### Calculated formation energy, effective hole mass and minimum direct gap for crystals of space group C2

Listed below are 11 crystals of space group C2. Their formation energy, effective hole mass and minimum direct gap were calculated in VASP with PBE. Mean atomic mass comes from the formula alone.

| crystal | formation energy (eV/atom) | hole mass (mₑ) | mean atomic mass (u) | minimum direct gap (eV) |
|---|---|---|---|---|
| Zr3Hf3Ti2O16 | -3.36 | 3.362 | 48.4 | 3.43 |
| LuInSi2O7 | -2.72 | 2.801 | 41.6 | 3.34 |
| HfCdSi2O7 | -2.72 | 2.622 | 41.7 | 3.72 |
| SrAg4SnO4 | -0.92 | 1.665 | 70.2 | 1.72 |
| MgZn3Si2Sn2N8 | -0.44 | 1.201 | 39.1 | 1.50 |
| TiMoBi2O8 | -1.97 | 1.188 | 57.5 | 1.90 |
| BiSbS3 | -0.23 | 1.061 | 85.4 | 1.61 |
| K2Hg3Ge2Te8 | -0.32 | 0.800 | 123.1 | 0.70 |
| MgZn2O3 | -1.84 | 0.739 | 33.8 | 1.46 |
| YSc2Al2GaN6 | -1.17 | 0.437 | 32.2 | 1.81 |
| Al2Cu2TeSe3 | -0.55 | 0.300 | 68.2 | 0.81 |

Effective hole mass and minimum direct gap tend to rise together in this table. An exception is MgZn3Si2Sn2N8: its effective hole mass is larger than that of YSc2Al2GaN6 (1.201 mₑ against 0.437 mₑ), yet its minimum direct gap is smaller (1.50 eV against 1.81 eV). The tendency also fails for SrAg4SnO4 and TiMoBi2O8: with a larger effective hole mass than TiMoBi2O8 (1.665 mₑ against 1.188 mₑ), SrAg4SnO4 still has a smaller minimum direct gap (1.72 eV against 1.90 eV).

Some of these crystals exist only on paper, and calculations of this kind cannot tell whether they can be made.